# The shear modulus, volume per atom and formation energy of crystals that contain titanium

Below are the shear modulus, volume per atom and formation energy of 14 crystals that contain titanium. None of these numbers comes from experiment. They were all calculated in UPET 0.3.1 at the PET-OMAD-S level.

```
crystal	shear modulus (GPa)	volume per atom (Å³)	formation energy (eV/atom)
Ti3InN (Pm-3m)	46.3	14.286	-1.007
Ti7TaSi8 (Pmmm)	50.5	14.338	-0.580
Ti2TaVMo2 (Pmma)	51.7	15.959	0.112
Ti3TaGe2 (I4mm)	54.9	15.800	-0.590
ZrTiTa2W2 (Pmma)	63.1	17.562	0.171
TiTa2Al8Mo (Imm2)	65.0	15.490	-0.269
TiNbC2 (P-6m2)	79.2	12.488	-0.538
ZrTiSi2Ge2 (C2)	83.3	15.869	-0.580
Ti2W2CN (Imm2)	94.6	12.177	-0.680
Ti3Ta3Si2B (P31m)	106.0	14.681	-0.652
TiMoN (Pmn2_1)	120.6	11.728	-1.087
TiNb2CN2 (Pm)	129.4	11.109	-1.003
Y3TiN4 (Pm-3m)	139.6	13.071	-1.728
TiTa3C4 (Pm-3m)	165.3	10.696	-0.800
```

There is a trend here. As the volume per atom goes up, the formation energy tends to go up too. Expect some exceptions. Here is a case that breaks the rule. Ti3Ta3Si2B has a volume per atom of 14.681 Å³, TiNbC2 one of 12.488 Å³. So the volume per atom is larger for Ti3Ta3Si2B. Its formation energy is -0.652 eV/atom, though, and that is lower than -0.538 eV/atom for TiNbC2. Look at the 5 crystals that contain nitrogen. On average their formation energy is -1.101 eV/atom. For all the others it is -0.414 eV/atom. Which crystal has the highest formation energy? It is ZrTiTa2W2, at 0.171 eV/atom. The lowest belongs to Y3TiN4, at -1.728 eV/atom.